# The distance to the site's neighbours and density of states near the Fermi level of zirconium-doped crystals from calculation

The table below gives the distance to the site's neighbours and density of states near the Fermi level for 7 zirconium-doped crystals, all of them calculated with r2SCAN in the unnamed code.

```json
[
  {"crystal": "W", "crystal structure": "bcc", "defect": "Zr-doped, cell of 32 atoms", "mean distance to neighbours (Å)": 2.795, "DOS within 0.4 eV of the Fermi level (states/eV per atom)": 0.40},
  {"crystal": "WMoSi2Ge2", "crystal structure": "Amm2", "defect": "Zr-doped, cell of 36 atoms", "mean distance to neighbours (Å)": 2.721, "DOS within 0.4 eV of the Fermi level (states/eV per atom)": 0.22},
  {"crystal": "TiSi2", "crystal structure": "P6_222", "defect": "Zr-doped, cell of 27 atoms", "mean distance to neighbours (Å)": 2.743, "DOS within 0.4 eV of the Fermi level (states/eV per atom)": 0.39},
  {"crystal": "TiB2", "crystal structure": "P6/mmm", "defect": "Zr-doped, cell of 54 atoms", "mean distance to neighbours (Å)": 2.427, "DOS within 0.4 eV of the Fermi level (states/eV per atom)": 0.13},
  {"crystal": "Rh", "crystal structure": "fcc", "defect": "Zr-doped, cell of 27 atoms", "mean distance to neighbours (Å)": 2.706, "DOS within 0.4 eV of the Fermi level (states/eV per atom)": 1.27},
  {"crystal": "Nb2C", "crystal structure": "CdI2 type", "defect": "Zr-doped, cell of 27 atoms", "mean distance to neighbours (Å)": 2.278, "DOS within 0.4 eV of the Fermi level (states/eV per atom)": 0.45},
  {"crystal": "Sc5Si3", "crystal structure": "P6_3/mcm", "defect": "Zr-doped, cell of 48 atoms", "mean distance to neighbours (Å)": 2.851, "DOS within 0.4 eV of the Fermi level (states/eV per atom)": 0.62}
]
```

At 2.851 Å, the distance to the site's neighbours of Zr-doped Sc5Si3 is the largest in the table. The smallest distance to the site's neighbours, 2.278 Å, belongs to Zr-doped Nb2C. Across this set, the distance to the site's neighbours does not follow the density of states near the Fermi level in any clear way. I find a mean distance to the site's neighbours of 2.772 Å for the 3 crystals that contain silicon, and of 2.551 Å for the rest.